# Crystals of space group P3m1 that contain chlorine: band gaps

Let's look at 9 crystals of space group P3m1 that contain chlorine. We use GPAW 26.7.0 with HSE06@PBE to calculate their band gaps, and the table sums them up. We don't relax the structures in these runs. That step uses PBE+D3(BJ), a different method, and happens first. We work out the mean atomic mass from the formula, so it isn't a result of the calculations. A calculation like this does not settle whether all these crystals can be made. Some of them exist only on paper.

\begin{tabular}{lrr}
\hline
crystal & mean atomic mass (u) & band gap (eV) \\
\hline
Ca2BrCl3 & 44 & 6.531 \\
CaClF & 32 & 6.434 \\
Mg2BrCl3 & 39 & 5.782 \\
Li4I3Cl & 55 & 5.287 \\
Zn2BrCl3 & 53 & 4.427 \\
Zn3CdBr2Cl6 & 57 & 4.301 \\
ZnCdBrCl3 & 61 & 4.286 \\
ZnCd3Br2Cl6 & 65 & 3.984 \\
In4I3Cl & 109 & 0.506 \\
\hline
\end{tabular}

If we compare any two crystals, the one with the higher mean atomic mass most often has the smaller band gap. Compare Ca2BrCl3 with CaClF. With 44 u against 32 u, Ca2BrCl3 has the higher mean atomic mass, yet its band gap of 6.531 eV comes out larger than the 6.434 eV we find for CaClF.